Calculated maximum shift of a host atom and defect formation energy of point defects in crystals that contain oxygen

We list 10 point defects in crystals that contain oxygen in the table below. Each row shows the maximum shift of a host atom and defect formation energy of one crystal. These values were computed with SevenNet-0 in SevenNet 0.13.0.

| crystal | crystal structure | defect | max. shift of a host atom (Å) | defect formation energy (eV) |
|---|---|---|---|---|
| SiGeSn2O8 | Cmm2 | O vacancy (site 1 of 4), cell of 23 atoms | 0.7 | 3.93 |
| ZrTiO4 | Pmc2_1 | O vacancy (next to 1 Ti and 2 Zr), cell of 23 atoms | 0.5 | 5.83 |
| Na6CuAuO4 | Cmmm | Na vacancy (site 2 of 4), cell of 47 atoms | 0.5 | 2.06 |
| ScZn3GaO6 | R3m | O vacancy (site 3 of 6), cell of 32 atoms | 0.3 | 4.64 |
| ZrTi3O8 | Cm | H interstitial, cell of 37 atoms | 0.3 | -0.12 |
| LaAlO3 | I4/mcm | La vacancy, cell of 39 atoms | 0.2 | 11.60 |
| SrCuO2 | Cmcm | O vacancy (6-fold site), cell of 31 atoms | 0.2 | 3.61 |
| BeO | wurtzite | O vacancy, cell of 35 atoms | 0.2 | 3.15 |
| Ag5Pb2O6 | P-31m | Ag vacancy (6-fold site), cell of 25 atoms | 0.1 | 0.49 |
| LiTaO3 | R3c | Li vacancy, cell of 39 atoms | 0.1 | 4.31 |

In this table, the maximum shift of a host atom and the defect formation energy show no clear relation. These defects are uncharged. Their energies refer to atoms exchanged with the pure elements.